This section reports volume per atom and bulk modulus of 12 crystals of four elements, computed with MACE-MPA-0 in MACE. The mean atomic mass is not a calculated quantity. It follows directly from the chemical formula.

| crystal | mean atomic mass (u) | volume per atom (Å³) | bulk modulus (GPa) |
|---|---|---|---|
| TiNb4C2N3 (P-6m2) | 48.6 | 11.08 | 341 |
| Zr3HfC2N2 (Cmmm) | 63.0 | 12.42 | 269 |
| ZrTiCrN3 (Imm2) | 38.9 | 10.19 | 223 |
| BaMgPt6O8 (Pm-3) | 91.3 | 12.68 | 179 |
| CsLuTi2O6 (P4/mmm) | 50.0 | 12.29 | 179 |
| NbVSiC (R3m) | 46.0 | 13.06 | 176 |
| LaSmPt2Rh2 (Imm2) | 147.5 | 19.39 | 142 |
| YTi2CoH6 (Amm2) | 25.0 | 8.60 | 111 |
| AlGa2AsN2 (P3m1) | 44.9 | 14.45 | 96 |
| Y2GeSnO7 (Cm) | 43.7 | 15.36 | 96 |
| NiPbBi2O6 (R3) | 78.0 | 14.23 | 96 |
| MgZn2HgTe4 (P-4m2) | 108.3 | 32.75 | 38 |

In this table the bulk modulus is highest for TiNb4C2N3 and lowest for MgZn2HgTe4, with values of 341 GPa and 38 GPa. The bulk modulus and the volume per atom broadly move in opposite directions: a higher bulk modulus usually comes with a smaller volume per atom. Zr3HfC2N2 and YTi2CoH6 do not follow this tendency. Zr3HfC2N2 has the higher bulk modulus (269 GPa against 111 GPa), but its volume per atom (12.42 Å³) is larger than that of YTi2CoH6 (8.60 Å³). A further exception is LaSmPt2Rh2. Its bulk modulus is higher than that of NiPbBi2O6 (142 GPa against 96 GPa), yet its volume per atom is larger (19.39 Å³ against 14.23 Å³). The 3 crystals that contain carbon have a mean bulk modulus of 262 GPa. For the others the mean is 129 GPa.